This page collects calculated change in volume per atom, distance to the site's neighbours and density of states near the Fermi level for 9 point defects in crystals that contain titanium. The calculations used PBEsol in the unnamed code.

```
crystal       crystal structure                      defect  change in volume (%)  mean distance to neighbours (Å)  DOS within 0.4 eV of the Fermi level (states/eV per atom)
Ti                       P6/mmm   W-doped, cell of 48 atoms                  −0.1                            2.825                                                       1.18
Ti2Rh                    I4/mmm                      10% Nb                   1.1                            2.887                                                       0.63
Ti3NiSi4                     Pm                      25% Ge                   1.8                            2.614                                                       0.55
Ti8C5                      R-3m                    12.5% Zr                   4.0                            2.253                                                       0.53
Ti2Al9Ni2Cu2               P3m1                      25% Co                  −0.1                            2.593                                                       0.46
HfTiSiC                      Pm  Ga-doped, cell of 32 atoms                   0.4                            2.604                                                       0.42
Ti4O5                      I4/m                    6.25% Cd                   2.3                            2.202                                                       0.41
HfTiCN                     R-3m                       25% B                   1.4                            2.285                                                       0.36
TiW2CN2                   P-6m2  Mo-doped, cell of 24 atoms                  −0.1                            2.162                                                       0.25
```

Of all entries, Ti2Rh with 10% Nb has the largest distance to the site's neighbours, 2.887 Å. Mo-doped TiW2CN2 has the smallest one, 2.162 Å. A larger distance to the site's neighbours mostly goes with a higher density of states near the Fermi level here. Ga-doped HfTiSiC breaks the pattern when set beside Ti8C5 with 12.5% Zr. Its distance to the site's neighbours is larger (2.604 Å against 2.253 Å). Its density of states near the Fermi level, however, is lower (0.42 states/eV per atom against 0.53 states/eV per atom).